We report the mean nearest-neighbour distance, work function and surface energy of 10 films with (11-20) faces. Each value was calculated with LDA, as implemented in Quantum ESPRESSO 7.5.

| crystal | crystal structure | film | mean nearest-neighbour distance (Å) | work function (eV) | surface energy (J/m²) |
|---|---|---|---|---|---|
| AgAu2Sn(11-20) | P-6m2 | 6.2 Å | 2.71 | 4.74 | 0.90 |
| SrPtAs(11-20) | P6_3/mmc | 6.3 Å | 2.64 | 3.93 | 1.20 |
| Y2Ni2SiTe(11-20) | R3m | 6.4 Å | 2.47 | 3.68 | 1.49 |
| Cu2Au(11-20) | CdI2 type | 5.4 Å | 2.42 | 5.10 | 1.63 |
| Zr2AlC(11-20) | P6_3/mmc | 8.2 Å | 2.29 | 3.19 | 2.25 |
| NiPd(11-20) | R-3m | 5.3 Å | 2.44 | 5.12 | 2.34 |
| HfTaN2(11-20) | P-6m2 | 6.0 Å | 2.07 | 4.29 | 2.92 |
| ZrHfN2(11-20) | P-6m2 | 9.4 Å | 2.16 | 4.04 | 3.06 |
| HfMoCN(11-20) | P3m1 | 8.8 Å | 2.09 | 4.29 | 3.14 |
| TiWCN(11-20) | P3m1 | 8.6 Å | 2.06 | 4.45 | 3.59 |

A higher surface energy is, in most cases, accompanied by a smaller mean nearest-neighbour distance. The trend does not hold for NiPd(11-20) and Cu2Au(11-20). Although the surface energy of NiPd(11-20) is higher (2.34 J/m² compared with 1.63 J/m²), its mean nearest-neighbour distance is larger, at 2.44 Å against 2.42 Å. Of the crystals in the table, TiWCN(11-20) has the highest surface energy (3.59 J/m²) and AgAu2Sn(11-20) the lowest surface energy (0.90 J/m²).